# Mean nearest-neighbour distance, maximum atomic spin moment and formation energy of crystals of two elements

Using VASP 6.6.1 with PBEsol, we computed the mean nearest-neighbour distance, maximum atomic spin moment and formation energy of 9 crystals of two elements. The table gives the values. We did not compute the mean atomic mass. It was obtained from the chemical formula.

| crystal | structure | mean nearest-neighbour distance (Å) | max. spin moment of an atom (μB) | formation energy (eV/atom) | mean atomic mass (u) |
|---|---|---|---|---|---|
| VFe | Cmmm | 2.451 | 1.468 | -0.1381 | 53.39 |
| FeCo | Fd-3m | 2.463 | 1.992 | 0.0804 | 57.39 |
| Mn3Sn | I4/mmm | 2.659 | 3.064 | 0.0587 | 70.88 |
| FePt3 | P4/mmm | 2.719 | 3.225 | -0.1962 | 160.27 |
| FeO | NiAs type | 2.117 | 3.407 | -0.9009 | 35.92 |
| Mn2C | I4/mcm | 2.068 | 0.298 | 0.0225 | 40.63 |
| GdCl3 | P6_3/m | 2.790 | 6.791 | -2.3591 | 65.90 |
| Co2B | Pnma | 2.031 | 0.914 | -0.2605 | 42.89 |
| Fe3Pd | Immm | 2.465 | 2.692 | 0.0799 | 68.49 |

At the top of the range for maximum atomic spin moment was GdCl3 with 6.791 μB. At the bottom was Mn2C with 0.298 μB. There was a general trend in the table for the maximum atomic spin moment to be larger when the mean nearest-neighbour distance was larger. An exception to this was found in Fe3Pd compared with FeO: 2.465 Å against 2.117 Å for the mean nearest-neighbour distance, which is larger for Fe3Pd, but 2.692 μB against 3.407 μB for the maximum atomic spin moment, which is smaller for Fe3Pd.